The maximum gap near the Fermi level and defect formation energy shown below were not measured but calculated, with PBEsol in GPAW, for 18 copper interstitials.

```json
[
  {"crystal": "KCu3O2", "crystal structure": "R-3m", "defect": "Cu interstitial, cell of 25 atoms", "max. gap near the Fermi level (eV)": 1.03, "defect formation energy (eV)": 1.12},
  {"crystal": "InTlS2", "crystal structure": "R-3m", "defect": "Cu interstitial, cell of 29 atoms", "max. gap near the Fermi level (eV)": 0.26, "defect formation energy (eV)": 1.12},
  {"crystal": "Si5Ge", "crystal structure": "I-4m2", "defect": "Cu interstitial, cell of 31 atoms", "max. gap near the Fermi level (eV)": 0.21, "defect formation energy (eV)": 1.34},
  {"crystal": "ZnCdHg2S4", "crystal structure": "Amm2", "defect": "Cu interstitial, cell of 33 atoms", "max. gap near the Fermi level (eV)": 0.53, "defect formation energy (eV)": 1.43},
  {"crystal": "ZnGeP2", "crystal structure": "I-42d", "defect": "Cu interstitial, cell of 33 atoms", "max. gap near the Fermi level (eV)": 0.63, "defect formation energy (eV)": 1.71},
  {"crystal": "Cd2SeS", "crystal structure": "P3m1", "defect": "Cu interstitial, cell of 37 atoms", "max. gap near the Fermi level (eV)": 0.44, "defect formation energy (eV)": 1.74},
  {"crystal": "NbFeSb", "crystal structure": "half-Heusler", "defect": "Cu interstitial, cell of 25 atoms", "max. gap near the Fermi level (eV)": 0.37, "defect formation energy (eV)": 2.03},
  {"crystal": "TaNbO5", "crystal structure": "Immm", "defect": "Cu interstitial, cell of 29 atoms", "max. gap near the Fermi level (eV)": 0.53, "defect formation energy (eV)": 2.05},
  {"crystal": "Zn2CdSeS2", "crystal structure": "I-4m2", "defect": "Cu interstitial, cell of 31 atoms", "max. gap near the Fermi level (eV)": 1.00, "defect formation energy (eV)": 2.30},
  {"crystal": "GaCuS2", "crystal structure": "I-42d", "defect": "Cu interstitial, cell of 33 atoms", "max. gap near the Fermi level (eV)": 0.57, "defect formation energy (eV)": 2.37},
  {"crystal": "ZnS", "crystal structure": "wurtzite", "defect": "Cu interstitial, cell of 37 atoms", "max. gap near the Fermi level (eV)": 1.72, "defect formation energy (eV)": 2.77},
  {"crystal": "Ge3N4", "crystal structure": "P6_3/m", "defect": "Cu interstitial, cell of 29 atoms", "max. gap near the Fermi level (eV)": 1.51, "defect formation energy (eV)": 3.02},
  {"crystal": "CaSbAsO6", "crystal structure": "P312", "defect": "Cu interstitial, cell of 28 atoms", "max. gap near the Fermi level (eV)": 0.72, "defect formation energy (eV)": 3.07},
  {"crystal": "ZnO", "crystal structure": "wurtzite", "defect": "Cu interstitial, cell of 37 atoms", "max. gap near the Fermi level (eV)": 0.85, "defect formation energy (eV)": 3.35},
  {"crystal": "SiO2", "crystal structure": "P3_121", "defect": "Cu interstitial, cell of 28 atoms", "max. gap near the Fermi level (eV)": 1.61, "defect formation energy (eV)": 4.42},
  {"crystal": "Ba2ZrSnO6", "crystal structure": "P4/mmm", "defect": "Cu interstitial, cell of 31 atoms", "max. gap near the Fermi level (eV)": 1.38, "defect formation energy (eV)": 4.61},
  {"crystal": "SiGe5N8", "crystal structure": "I-4", "defect": "Cu interstitial, cell of 29 atoms", "max. gap near the Fermi level (eV)": 2.04, "defect formation energy (eV)": 5.70},
  {"crystal": "SiC", "crystal structure": "P6_3mc", "defect": "Cu interstitial, cell of 33 atoms", "max. gap near the Fermi level (eV)": 1.95, "defect formation energy (eV)": 5.86}
]
```

- Reading down the column, we find that the maximum gap near the Fermi level is largest for the Cu interstitial in SiGe5N8, at 2.04 eV, and smallest for the Cu interstitial in Si5Ge, at 0.21 eV.
- The maximum gap near the Fermi level and the defect formation energy generally go up together here: where the maximum gap near the Fermi level is larger, the defect formation energy is usually higher too.
- The comparison of the Cu interstitial in KCu3O2 with the Cu interstitial in TaNbO5 goes against the trend. Although the Cu interstitial in KCu3O2 has the larger maximum gap near the Fermi level of the two, 1.03 eV rather than 0.53 eV, its defect formation energy is lower: 1.12 eV against 2.05 eV.
- It can also help to split the table into groups. The 4 crystals that contain silicon have a mean maximum gap near the Fermi level of 1.45 eV, while the rest have a mean of 0.82 eV.

In this example the defects carry no charge, and their energies are for atoms exchanged with the pure elements.